**Worked example: Grüneisen parameter, entropy at 298 K, elastic constant C12 and density of crystals that contain calcium**

We start from a table of 14 crystals that contain calcium. For each one it gives the Grüneisen parameter, entropy at 298 K, elastic constant C12 and density, as calculated with PBEsol in VASP 6.6.1.

| crystal | structure | Grüneisen parameter at 300 K | entropy at 298 K (J/(K·mol of atoms)) | C12 (GPa) | density (g/cm³) |
|---|---|---|---|---|---|
| CaPb3 | Cu3Au type | 1.914 | 52.26 | 34.5 | 9.5 |
| Sr2CaBi2 | P-3m1 | 1.542 | 48.51 | 26.8 | 5.6 |
| CaAuSb | half-Heusler | 1.958 | 41.65 | 46.4 | 7.9 |
| CaMg2Bi2 | P-3m1 | 1.317 | 40.23 | 26.3 | 5.7 |
| CaAgTeF | P4/nmm | 1.851 | 38.09 | 41.5 | 6.1 |
| CaPd2Ge2 | I4/mmm | 2.081 | 37.42 | 56.0 | 7.2 |
| Ca2Ge | antifluorite | 1.243 | 36.00 | 14.7 | 2.8 |
| CaCl2 | fluorite | 2.090 | 35.31 | 18.1 | 2.5 |
| CaMgGe | half-Heusler | 1.306 | 31.92 | 17.4 | 3.0 |
| CaRh2Ge2 | I4/mmm | 1.557 | 31.71 | 89.6 | 7.4 |
| CaRu2Ge2 | I4/mmm | 1.372 | 31.47 | 70.2 | 7.3 |
| Ca2BrN | R-3m | 1.552 | 28.64 | 37.1 | 3.6 |
| CaRh2Si2 | I4/mmm | 1.480 | 25.62 | 107.6 | 6.1 |
| CaWO4 | I4_1/amd | 0.858 | 23.86 | 36.7 | 5.3 |

- Looking down the elastic constant C12 column, the largest value belongs to CaRh2Si2 (107.6 GPa) and the smallest to Ca2Ge (14.7 GPa).
- On the whole, a higher elastic constant C12 goes with a higher density in this table.
- Not every pair follows this. Although CaRh2Si2 has a higher elastic constant C12 than CaPb3 (107.6 GPa against 34.5 GPa), its density is lower (6.1 g/cm³ against 9.5 g/cm³).